## Crystals that contain sulfur and their formation energy, mean nearest-neighbour distance and density

CP2K was used with PBE for all entries. The table holds formation energy, mean nearest-neighbour distance and density. It covers 11 crystals that contain sulfur.

| crystal | structure | formation energy (eV/atom) | mean nearest-neighbour distance (Å) | density (g/cm³) |
|---|---|---|---|---|
| Al4AsPS3 | P-6m2 | -0.48 | 2.4321 | 2.899 |
| Sc2GeSeS3 | Imm2 | -1.35 | 2.5034 | 3.684 |
| AlCuSeS | Cc | -0.73 | 2.3275 | 4.083 |
| Zn5CdS6 | P3m1 | -0.80 | 2.3724 | 4.123 |
| ZnS | rock salt | -0.50 | 2.5584 | 4.831 |
| ZrSbS2 | Pmm2 | -0.78 | 2.7195 | 4.921 |
| Cd3Se2S | Imm2 | -0.63 | 2.6146 | 5.086 |
| Sn3TeSeS | C2 | -0.36 | 2.8905 | 5.581 |
| Zn2Hg2SeS3 | P3m1 | -0.46 | 2.4521 | 5.989 |
| CdHgTeS | R3m | -0.34 | 2.6574 | 6.184 |
| Re3MoSb2S4 | Pm | -0.23 | 2.4365 | 8.938 |

There is a trend here. Where the formation energy is higher, the density is mostly higher as well. An exception is Al4AsPS3 compared with ZrSbS2. Its formation energy is higher: -0.48 eV/atom versus -0.78 eV/atom. Its density is lower: 2.899 g/cm³ versus 4.921 g/cm³.